Using GPAW at the PBEsol level, I obtained the maximum atomic spin moment, density and mean nearest-neighbour distance of 16 crystals that contain rhodium, as listed below.

| crystal | structure | max. spin moment of an atom (μB) | density (g/cm³) | mean nearest-neighbour distance (Å) |
|---|---|---|---|---|
| Hf2VRh | Cmmm | 1.01 | 12.438 | 2.78 |
| AgRh | P4/mmm | 0.57 | 11.554 | 2.69 |
| CrRh3 | Cu3Au type | 1.62 | 11.373 | 2.65 |
| CuAgRhRu | F-43m | 0.78 | 11.192 | 2.62 |
| NiRh2Sn | Heusler | 0.60 | 11.109 | 2.65 |
| Co2Rh | CdI2 type | 1.80 | 10.336 | 2.48 |
| MnRh2Ge | Heusler | 3.52 | 10.188 | 2.60 |
| MnRh | CsCl type | 3.31 | 9.745 | 2.59 |
| AlNiRhRu | F-43m | 0.46 | 9.465 | 2.55 |
| FeRhGe | P-62m | 2.66 | 9.272 | 2.46 |
| Al6Co2NiPtRh2 | Imm2 | 0.64 | 8.091 | 2.50 |
| FeRhSi | P-62m | 2.50 | 8.000 | 2.40 |
| CuRh2O4 | spinel | 0.20 | 7.179 | 2.02 |
| MnRh2O4 | spinel | 4.06 | 6.820 | 2.03 |
| CaRh2O6 | P-31m | 0.52 | 5.064 | 1.99 |
| CuRhF8 | Imm2 | 1.09 | 4.089 | 1.83 |

The maximum atomic spin moment and the mean nearest-neighbour distance do not appear to be related in any clear way here.